This table contains substitution energy, distance to the site's neighbours and change in volume per atom of 14 silver-doped crystals, computed at the PET-OMat-S level with UPET.

```
crystal   crystal structure                      defect  substitution energy (eV)  mean distance to neighbours (Å)  change in volume (%)
CoNi2S4            I4_1/amd  Ag-doped, cell of 28 atoms                      1.14                             2.41                 4.607
Ni2Si                  Pnma  Ag-doped, cell of 24 atoms                      1.88                             2.64                 3.219
Fe2CoNi2             I4/mmm  Ag-doped, cell of 25 atoms                      1.07                             2.60                 2.675
Mg4H7F                 Amm2  Ag-doped, cell of 24 atoms                      3.16                             2.02                 2.623
Co3NiSi8              Pm-3m  Ag-doped, cell of 48 atoms                      2.84                             2.51                 2.006
CuPd              CsCl type  Ag-doped, cell of 32 atoms                      0.45                             2.69                 1.429
Ru2B3              P6_3/mmc  Ag-doped, cell of 40 atoms                      4.03                             2.29                 1.173
CuPt7                 Fm-3m  Ag-doped, cell of 32 atoms                      0.47                             2.83                 0.962
ThAl8Pd4             I4/mmm  Ag-doped, cell of 26 atoms                      1.65                             2.75                 0.876
Fe6PdPt              P4/mmm  Ag-doped, cell of 32 atoms                      1.67                             2.66                 0.309
Al4CuRu                I422  Ag-doped, cell of 24 atoms                      2.03                             2.65                −0.019
MnZnS2                 P3m1  Ag-doped, cell of 36 atoms                      0.79                             2.52                −0.191
LiMg7                 P-6m2  Ag-doped, cell of 32 atoms                     −0.31                             3.12                −1.506
SnSe              rock salt  Ag-doped, cell of 32 atoms                      0.63                             2.97                −1.553
```

Crystals with a larger distance to the site's neighbours mostly have a lower substitution energy. An exception is seen for Ag-doped Fe6PdPt and Ag-doped MnZnS2: Ag-doped Fe6PdPt has the larger distance to the site's neighbours of the two (2.66 Å against 2.52 Å), yet its substitution energy is higher (1.67 eV against 0.79 eV). Another exception is found for Ag-doped Al4CuRu and Ag-doped CoNi2S4. Although Ag-doped Al4CuRu has the larger distance to the site's neighbours (2.65 Å against 2.41 Å), its substitution energy of 2.03 eV is higher than that of Ag-doped CoNi2S4 (1.14 eV). Defect energies are given for neutral defects, with atoms exchanged with the pure elements.